**Table of Poisson's ratio and maximum zone-centre phonon frequency without LO shift for crystals that contain tungsten**

Calculated Poisson's ratio and maximum zone-centre phonon frequency without LO shift (method SevenNet-l3i5, code SevenNet) are tabulated for 12 crystals that contain tungsten.

| crystal | Poisson's ratio | max. phonon at Γ, no LO shift (cm⁻¹) |
|---|---|---|
| NbW3 (Fm-3m) | 0.39 | 147 |
| Pd3Rh5W (Imm2) | 0.36 | 204 |
| AlRu2W (Heusler) | 0.40 | 238 |
| W2MoSi6 (C222) | 0.34 | 350 |
| HfTiW2Si4 (Pmm2) | 0.35 | 386 |
| W2MoN3 (P-6m2) | 0.38 | 580 |
| TaWCN (Pmm2) | 0.30 | 593 |
| Hf4W2C3N3 (Pm) | 0.39 | 636 |
| MgCdW2O8 (P2) | 0.33 | 838 |
| CsLiWO4 (F-43m) | 0.34 | 923 |
| WMoO6 (P2_1) | 0.15 | 946 |
| ReW3O12 (P4/mmm) | 0.28 | 976 |

Poisson's ratio and maximum zone-centre phonon frequency without LO shift mostly move in opposite directions in this set. Hf4W2C3N3 has a higher Poisson's ratio than W2MoSi6, 0.39 against 0.34, but a higher maximum zone-centre phonon frequency without LO shift, 636 cm⁻¹ against 350 cm⁻¹. This runs against the trend. The highest Poisson's ratio belongs to AlRu2W and the lowest Poisson's ratio to WMoO6. Whether every crystal here can be synthesised is not established by the calculations, and some are purely hypothetical.